# The band gap and ionisation energy of single layers that contain fluorine

The table lists the band gap and ionisation energy of 6 single layers that contain fluorine, all calculated with PBE in Quantum ESPRESSO.

| crystal | band gap (eV) | ionisation energy (eV) |
|---|---|---|
| TiSnF8 | 4.01 | 10.7 |
| SnPbF8 | 2.44 | 10.4 |
| PbF2 | 3.46 | 7.0 |
| ZrSnF6 | 4.93 | 7.0 |
| CoF2 | 0.37 | 6.0 |
| TlF | 3.62 | 5.7 |

In this set, the ionisation energy does not follow the band gap in any recognizable way. ZrSnF6 has the largest band gap in the table, 4.93 eV, and CoF2 the smallest, 0.37 eV.